**Films with (001) faces: surface energy and mean nearest-neighbour distance**

For 11 films with (001) faces, the table gives the surface energy and mean nearest-neighbour distance that UPET yields at the PET-OMat-S level.

```
crystal       crystal structure    film  surface energy (J/m²)  mean nearest-neighbour distance (Å)
Ni2SiGe(001)               P2_1  13.7 Å                    0.7                               2.3273
Ga2Co(001)               P4/mmm  17.1 Å                    1.0                               2.4931
Au2Pd(001)                 Cmcm  10.3 Å                    1.1                               2.8453
TaC(001)              rock salt   9.0 Å                    1.2                               2.1632
ZrC(001)              rock salt   9.4 Å                    1.6                               2.3015
Cu(001)                     fcc  21.7 Å                    1.6                               2.5450
MoO2(001)              P4_2/mnm   4.8 Å                    2.0                               1.8840
Zr3CN2(001)                Immm   9.8 Å                    2.1                               2.2249
Ni3Pt2(001)                C2/m   4.2 Å                    2.1                               2.5009
TiCu(001)                P4/nmm   5.8 Å                    2.4                               2.5782
Ni(001)                     fcc  15.6 Å                    2.4                               2.4612
```

Of all entries, Au2Pd(001) has the largest mean nearest-neighbour distance, at 2.8453 Å, and MoO2(001) has the smallest, at 1.8840 Å. We find no clear link between the surface energy and the mean nearest-neighbour distance in this set.